# A table of gap between filled and empty levels and distance to the site's neighbours for niobium-doped crystals

Collected here are 9 niobium-doped crystals together with their gap between filled and empty levels and distance to the site's neighbours, as calculated in the unnamed plane-wave code with r2SCAN.

```
crystal,crystal structure,defect,gap between filled and empty levels (eV),mean distance to neighbours (Å)
BiVO4,I4_1/amd,"Nb-doped, cell of 36 atoms",2.591,1.840
ScV2AgO7,C2,"Nb-doped, cell of 33 atoms",2.145,1.852
CaTa4O11,P6_322,"Nb-doped, cell of 32 atoms",3.845,1.992
MgCdSn2O6,R3,"Nb-doped, cell of 40 atoms",0.000,2.024
K3TaO8,I-42m,"Nb-doped, cell of 48 atoms",3.497,2.030
SnSiO4,Cmmm,"Nb-doped, cell of 24 atoms",0.935,2.032
TaAs,I4_1md,"Nb-doped, cell of 36 atoms",0.000,2.619
MoSi2,P6_222,"Nb-doped, cell of 27 atoms",0.000,2.637
ZnTe,zinc blende,"Nb-doped, cell of 32 atoms",0.000,2.772
```

The distance to the site's neighbours ranges from 1.840 Å for Nb-doped BiVO4 up to 2.772 Å for Nb-doped ZnTe. Crystals with a larger gap between filled and empty levels tend to have a smaller distance to the site's neighbours. Not every pair fits, however. Compared with Nb-doped BiVO4, Nb-doped CaTa4O11 has the larger gap between filled and empty levels, 3.845 eV against 2.591 eV, and still its distance to the site's neighbours of 1.992 Å is larger than the 1.840 Å of Nb-doped BiVO4. Averaged over the 6 crystals that contain oxygen, the distance to the site's neighbours comes to 1.962 Å. For the remaining crystals the mean is 2.676 Å.